**Comparing change in volume per atom, substitution energy and distance to the site's neighbours across point defects in crystals that contain niobium**

The table lists the change in volume per atom, substitution energy and distance to the site's neighbours of 8 point defects in crystals that contain niobium. We calculate all values with PET-OMAD-S in UPET.

```
crystal     crystal structure                      defect  change in volume (%)  substitution energy (eV)  mean distance to neighbours (Å)
KNbO3                    Amm2   W-doped, cell of 30 atoms                 -2.10                      1.77                            1.940
K2NbSbO6                Fm-3m  Sn-doped, cell of 40 atoms                  0.50                      5.55                            2.040
Ta5NbC6                  P2/m  Mo-doped, cell of 24 atoms                 -0.50                      1.60                            2.229
HfTaNbC3                 I4mm  Sn-doped, cell of 30 atoms                  1.20                      5.21                            2.282
TaNbSi4                    P2  Hf-doped, cell of 36 atoms                  0.74                      0.24                            2.721
Nb5Si3               P6_3/mcm  Ge-doped, cell of 32 atoms                  0.30                      0.40                            2.782
Ti2TaNbRu4             P4/mmm  Bi-doped, cell of 32 atoms                  1.16                      1.75                            2.787
TiNb2Mo4                 Fmm2  Sn-doped, cell of 28 atoms                  0.69                     -0.30                            2.995
```

The substitution energy ranges from -0.30 eV for Sn-doped TiNb2Mo4 up to 5.55 eV for Sn-doped K2NbSbO6. As a rule, the table shows a smaller distance to the site's neighbours for crystals whose substitution energy is higher.

The trend breaks for Bi-doped Ti2TaNbRu4 and Hf-doped TaNbSi4. Although the substitution energy of Bi-doped Ti2TaNbRu4 is higher (1.75 eV, compared with 0.24 eV for Hf-doped TaNbSi4), the distance to the site's neighbours of Bi-doped Ti2TaNbRu4 is larger (2.787 Å, compared with 2.721 Å). W-doped KNbO3 and Bi-doped Ti2TaNbRu4 have nearly the same substitution energy (1.77 eV and 1.75 eV), but their distances to the site's neighbours differ clearly (1.940 Å and 2.787 Å).

These energies describe neutral defects, with atoms exchanged with the pure elements.